## A look at films that contain selenium through their band gap, ionisation energy and electron affinity

For 15 films that contain selenium, we calculated the band gap, ionisation energy and electron affinity with LDA, using SIESTA 5.4.2. The results are collected in the table that follows. The atomic positions and cell shapes come from an earlier relaxation with PBEsol, a different method from the one used for the values themselves.

| crystal | crystal structure | film | band gap (eV) | ionisation energy (eV) | electron affinity (eV) |
|---|---|---|---|---|---|
| MgSe(10-10) | wurtzite | 3.7 Å | 3.2 | 6.3 | 3.1 |
| InAgSeS(11-20) | R3m | 3.8 Å | 2.7 | 6.2 | 3.6 |
| MgCdSe2(11-20) | P3m1 | 10.7 Å | 1.9 | 6.2 | 4.2 |
| Zn3BeSeS3(11-20) | R3m | 7.5 Å | 2.9 | 6.1 | 3.2 |
| Zn5Se2S3(11-20) | R3m | 3.9 Å | 3.3 | 6.1 | 2.8 |
| TeSe5(100) | C2 | 10.5 Å | 0.7 | 5.9 | 5.1 |
| Cd3Hg2Se5(100) | I-4m2 | 4.3 Å | 1.7 | 5.8 | 4.1 |
| BaTiAg2Se4(001) | I222 | 8.4 Å | 1.1 | 5.6 | 4.5 |
| Zn4TeSe2S(11-20) | P3m1 | 10.0 Å | 1.8 | 5.6 | 3.8 |
| CdPb2SeS2(10-10) | P-3m1 | 10.7 Å | 0.6 | 5.2 | 4.6 |
| Ge3TeSeS(010) | Cm | 7.9 Å | 0.8 | 5.0 | 4.3 |
| NaLiSb2Se4(010) | Cm | 11.5 Å | 0.4 | 5.0 | 4.5 |
| InTlSe2(101) | I4/mcm | 5.2 Å | 1.4 | 4.8 | 3.4 |
| Pb5SeS4(010) | Immm | 5.9 Å | 1.4 | 4.6 | 3.2 |
| Rb2CaHfSe4(010) | C2/m | 10.1 Å | 0.2 | 4.0 | 3.8 |

- The band gap ranges from 0.2 eV for Rb2CaHfSe4(010) up to 3.3 eV for Zn5Se2S3(11-20).
- As a rule of thumb, the ionisation energy follows the band gap here. A crystal whose band gap is larger mostly has an ionisation energy that is higher.
- One exception is Pb5SeS4(010). Its band gap of 1.4 eV is larger than the 0.6 eV of CdPb2SeS2(10-10), but its ionisation energy, at 4.6 eV, is lower than that of CdPb2SeS2(10-10), at 5.2 eV.
- Another case of this kind involves InTlSe2(101) and TeSe5(100). With a larger band gap of 1.4 eV against 0.7 eV for TeSe5(100), InTlSe2(101) might be expected to follow the tendency, yet its ionisation energy of 4.8 eV is lower than the 5.9 eV found for TeSe5(100).